# Calculated distance to the site's neighbours and density of states near the Fermi level of magnesium-doped crystals

Calculations with r2SCAN+rVV10 in the unnamed code gave the distance to the site's neighbours and density of states near the Fermi level of the 8 magnesium-doped crystals in this table.

| crystal | crystal structure | defect | mean distance to neighbours (Å) | DOS within 0.4 eV of the Fermi level (states/eV per atom) |
|---|---|---|---|---|
| Fe | bcc | Mg-doped, cell of 32 atoms | 2.540 | 0.72 |
| Ti2In5 | P4/mbm | Mg-doped, cell of 28 atoms | 3.042 | 0.65 |
| ZrAg5 | P4/mmm | Mg-doped, cell of 24 atoms | 2.978 | 0.48 |
| LiNiCu2 | P4/mmm | Mg-doped, cell of 32 atoms | 2.548 | 0.44 |
| InAg6Sn | Pmm2 | Mg-doped, cell of 32 atoms | 2.979 | 0.27 |
| MnAl2FeRh4 | P4/mmm | Mg-doped, cell of 32 atoms | 2.617 | 0.20 |
| Ge2Sb2Te5 | P-3m1 | Mg-doped, cell of 36 atoms | 2.838 | 0.20 |
| ScGeSbTe4 | R3m | Mg-doped, cell of 28 atoms | 2.997 | 0.11 |

The largest distance to the site's neighbours belongs to Mg-doped Ti2In5, at 3.042 Å, and the smallest distance to the site's neighbours to Mg-doped Fe, at 2.540 Å. Sorting by distance to the site's neighbours does not sort the crystals by density of states near the Fermi level in any clear way. Mg-doped Fe and Mg-doped LiNiCu2 have nearly the same distance to the site's neighbours (2.540 Å and 2.548 Å), but their density of states near the Fermi level differs clearly: 0.72 states/eV per atom against 0.44 states/eV per atom.